Using LAMMPS at the EAM level, the minimum optical phonon frequency, Young's modulus, lattice parameter a and elastic constant C12 were computed for 10 crystals with the Heusler structure, and the table below reports them.

<table>
<tr><th>crystal</th><th>min. optical phonon at Γ (cm⁻¹)</th><th>Young's modulus (GPa)</th><th>a (Å)</th><th>C12 (GPa)</th></tr>
<tr><td>TiCu2Ag</td><td>160</td><td>68.74</td><td>6.2020</td><td>107</td></tr>
<tr><td>FeCoPd2</td><td>164</td><td>80.73</td><td>5.9404</td><td>167</td></tr>
<tr><td>TiTaCu2</td><td>171</td><td>98.49</td><td>6.1379</td><td>136</td></tr>
<tr><td>AlNi2W</td><td>183</td><td>131.44</td><td>6.0311</td><td>136</td></tr>
<tr><td>Ta2CoMo</td><td>122</td><td>137.21</td><td>6.3260</td><td>158</td></tr>
<tr><td>Fe2CoNi</td><td>214</td><td>146.16</td><td>5.6797</td><td>146</td></tr>
<tr><td>FeNi2Pt</td><td>189</td><td>164.75</td><td>5.6895</td><td>191</td></tr>
<tr><td>TaFe2W</td><td>156</td><td>217.51</td><td>6.0270</td><td>192</td></tr>
<tr><td>TiTaMo2</td><td>151</td><td>227.06</td><td>6.4150</td><td>159</td></tr>
<tr><td>TaWMo2</td><td>160</td><td>293.04</td><td>6.3848</td><td>182</td></tr>
</table>

Looking at the elastic constant C12 column, TaFe2W stands at the top with 192 GPa, whereas TiCu2Ag, at 107 GPa, has the lowest elastic constant C12 of the table. Across the table, crystals with a higher elastic constant C12 mostly have a higher Young's modulus as well, although the link is not strict. A counterexample appears with FeCoPd2 and Fe2CoNi: with 167 GPa against 146 GPa, FeCoPd2 has the higher elastic constant C12, and still its Young's modulus is lower, at 80.73 GPa compared with 146.16 GPa. A similar elastic constant C12, 158 GPa for Ta2CoMo and 159 GPa for TiTaMo2, does not lead to a similar Young's modulus here: the values are 137.21 GPa and 227.06 GPa. The 3 crystals that contain titanium have a mean elastic constant C12 of 134 GPa, while the remaining crystals average 167 GPa.